### Computed elastic constant C13, elastic constant C33 and Young's modulus for crystals that contain niobium

This table lists 8 crystals that contain niobium. For each one it gives the elastic constant C13, elastic constant C33 and Young's modulus. All values were calculated with SevenNet-l3i5 in SevenNet.

| crystal | structure | C13 (GPa) | C33 (GPa) | Young's modulus (GPa) |
|---|---|---|---|---|
| TaNbVC3 | P3m1 | 225 | 452.96 | 402 |
| NbMnFe4 | P-6m2 | 82 | 280.18 | 186 |
| TiNbCo6 | P-6m2 | 163 | 331.12 | 149 |
| SrNb2PbO6 | P4/mmm | 84 | 304.13 | 169 |
| Nb4VN5 | I4/m | 175 | 516.49 | 218 |
| Ti2NbCr2N5 | R3m | 220 | 321.42 | 201 |
| NbCu2BiO6 | R-3 | 92 | 109.64 | 88 |
| Ti2Nb3VN6 | P3m1 | 233 | 362.59 | 219 |

Which crystal has the highest Young's modulus? That's TaNbVC3, at 402 GPa. The lowest belongs to NbCu2BiO6, at 88 GPa. Now compare the Young's modulus with the elastic constant C33. A higher Young's modulus mostly comes with a higher elastic constant C33. But look at NbMnFe4 and TiNbCo6. NbMnFe4 has the higher Young's modulus, 186 GPa against 149 GPa. Yet its elastic constant C33 is lower: 280.18 GPa against 331.12 GPa.